### Table of densities of states near the Fermi level for crystals of three elements

In this round I calculated densities of states near the Fermi level for 8 crystals of three elements using Quantum ESPRESSO with PBEsol+D3(BJ), and I list the values here. The starting point was a set of structures relaxed earlier with r2SCAN. Unlike the other columns, the mean atomic mass needs no calculation beyond the formula.

```
crystal   structure  mean atomic mass (u)  DOS within 0.2 eV of the Fermi level (states/eV per atom)
AlBAs2        P-3m1                    47                                                       0.36
Cd2TeSe      P4/nmm                   108                                                       0.37
Sr3Cd2O5       Immm                    57                                                       0.10
Zn2CdSb2      P-3m1                    97                                                       0.26
Ga2AsN       Pmn2_1                    57                                                       0.04
Ga2AsN          R3m                    57                                                       0.12
Sr3Cu2O5       Immm                    47                                                       0.24
CaZn2Sb2      P-3m1                    83                                                       0.04
```

I see no clear relation between mean atomic mass and density of states near the Fermi level in this table.